Calculated Fermi velocity and lattice parameter b of crystals of space group Imma

We calculated the Fermi velocity and lattice parameter b of 6 crystals of space group Imma with PBEsol, using GPAW. The results are collected in the table.

| crystal | mean Fermi velocity (×10⁵ m/s) | b (Å) |
|---|---|---|
| FeCo | 3.779 | 3.966 |
| AlW | 5.278 | 4.293 |
| InCu | 10.751 | 4.401 |
| InAg | 10.665 | 4.790 |
| InAu | 10.254 | 4.994 |
| Sn | 12.758 | 5.949 |

If one sorts the crystals by Fermi velocity, the lattice parameter b mostly increases along with it: a higher Fermi velocity tends to come with a larger lattice parameter b. One exception is InCu. Its Fermi velocity is higher than that of InAu (10.751 ×10⁵ m/s against 10.254 ×10⁵ m/s), and still its lattice parameter b, at 4.401 Å, is smaller than that of InAu, at 4.994 Å.